## Calculated formation energy, lattice thermal conductivity at 300 K and mean nearest-neighbour distance for crystals of three elements

Below are the formation energy, lattice thermal conductivity at 300 K and mean nearest-neighbour distance of 15 crystals of three elements. All values come from PET-OMat-S calculations run in UPET.

```
crystal           formation energy (eV/atom)  lattice thermal conductivity at 300 K (W/(m K))  mean nearest-neighbour distance (Å)
B2SbAs (R3m)                          0.2558                                           252.14                               2.1342
ScInN2 (R3m)                         -0.8102                                            62.19                               2.1291
Al3As2P (I-4m2)                      -0.5238                                            45.30                               2.4392
Ga3InP4 (P-4m2)                      -0.3573                                            41.98                               2.4150
GaIn2P3 (I-4m2)                      -0.2749                                            38.89                               2.4925
Al3Sb2As (I-4m2)                     -0.2332                                            27.69                               2.6054
Ga3B2P5 (R3m)                        -0.1858                                            26.76                               2.1450
In3P2N (I-4m2)                       -0.0367                                            26.64                               2.4092
CaBe2P2 (P-3m1)                      -0.7511                                            21.41                               2.3627
Al4Sb3P (R3m)                        -0.2071                                            18.05                               2.5739
MgSnN2 (R-3m)                        -0.3126                                            12.53                               2.2477
CdHgS2 (P3m1)                        -0.3843                                             2.39                               2.5801
Ca2PI (R-3m)                         -1.4691                                             2.33                               2.9958
KLiTe (P4/nmm)                       -1.0913                                             1.87                               3.0999
HgCdTe2 (Pmc2_1)                     -0.3045                                             1.13                               2.8733
```

Of the crystals in the table, B2SbAs has the highest lattice thermal conductivity at 300 K, at 252.14 W/(m K), and HgCdTe2 has the lowest lattice thermal conductivity at 300 K, at 1.13 W/(m K). As a rule, the lattice thermal conductivity at 300 K falls as the mean nearest-neighbour distance rises, although individual crystals deviate. GaIn2P3 is an exception to this: its mean nearest-neighbour distance is larger than that of MgSnN2 (2.4925 Å against 2.2477 Å), yet its lattice thermal conductivity at 300 K is higher (38.89 W/(m K) against 12.53 W/(m K)). Splitting the table, the 3 crystals that contain arsenic give a mean lattice thermal conductivity at 300 K of 108.38 W/(m K) and the others a mean of 21.35 W/(m K).